Here you find 8 crystals that contain strontium, each with its volume per atom and minimum direct gap. These numbers come from r2SCAN calculations run in VASP.

\begin{tabular}{lrrr}
\hline
crystal & structure & volume per atom (Å³) & minimum direct gap (eV) \\
\hline
SrTl2PbI6 & C2/m & 43.01 & 2.88 \\
Sr2Hf2TeO5 & I422 & 16.68 & 2.19 \\
Ba2SrZr3O9 & P4/mmm & 14.69 & 4.03 \\
SrLaScO4 & I4mm & 14.67 & 3.79 \\
SrSn2PbO6 & P-6m2 & 15.21 & 3.12 \\
Sr2ZrPbO6 & P4/mmm & 14.79 & 2.46 \\
Sr2HgB2O6 & R-3m & 13.16 & 1.91 \\
Sr2TiPbO6 & Amm2 & 13.87 & 2.21 \\
\hline
\end{tabular}

The volume per atom does not follow the minimum direct gap in any clear way in this set.